# Crystals of space group P3m1 that contain tellurium: volume per atom and longitudinal speed of sound

For 10 crystals of space group P3m1 that contain tellurium, the table gives the volume per atom and longitudinal speed of sound as calculated with r2SCAN using GPAW.

```
crystal     volume per atom (Å³)  longitudinal speed of sound (km/s)
Zn2HgTe2S                   27.5                                3.48
Zn3HgTe4                    30.1                                3.45
Zn2CdTe3                    30.5                                3.59
ZnCd2Te2Se                  30.6                                3.53
MgSnPbTe3                   31.2                                3.46
ZnCdTe2                     31.6                                3.46
HgZnTe2                     31.8                                3.15
Cd2HgTe2S                   31.8                                3.21
ZnCd2Te3                    32.7                                3.38
MgCdHgTe3                   34.8                                3.18
```

- The longitudinal speed of sound ranges from 3.15 km/s for HgZnTe2 to 3.59 km/s for Zn2CdTe3.
- A higher longitudinal speed of sound mostly goes with a smaller volume per atom.
- Zn2CdTe3 has a higher longitudinal speed of sound than Zn2HgTe2S (3.59 km/s against 3.48 km/s). Its volume per atom, at 30.5 Å³, is nevertheless larger than the 27.5 Å³ of Zn2HgTe2S.